Fermi velocity and electron mean free path at 300 K for a set of crystals that contain lanthanum

Listed below are 9 crystals that contain lanthanum together with their Fermi velocity and electron mean free path at 300 K, as calculated in the unnamed plane-wave code at the r2SCAN level. We include the mean atomic mass for comparison, but it is derived from the formula rather than from the calculations.

```
crystal,mean atomic mass (u),mean Fermi velocity (×10⁵ m/s),electron mean free path at 300 K (nm)
La2AlSi (Amm2),83,2.65,2.67
La2SiGe (Amm2),95,3.12,3.20
LaH (NiAs type),70,3.25,4.44
LaS (NiAs type),85,3.87,5.82
LaAlSi (P-6m2),65,4.38,13.68
LaH2 (fluorite),47,5.33,8.10
LaCu2 (P6/mmm),89,5.70,6.21
LaMg3 (Fm-3m),53,6.14,9.09
LaPd3 (Cu3Au type),115,7.88,25.99
```

The Fermi velocity and the electron mean free path at 300 K tend to rise together: a higher Fermi velocity mostly goes with a longer electron mean free path at 300 K. One case running against this is LaCu2, whose Fermi velocity (5.70 ×10⁵ m/s) exceeds that of LaAlSi (4.38 ×10⁵ m/s) while its electron mean free path at 300 K (6.21 nm) is shorter than that of LaAlSi (13.68 nm). The electron mean free path at 300 K ranges from 2.67 nm for La2AlSi up to 25.99 nm for LaPd3.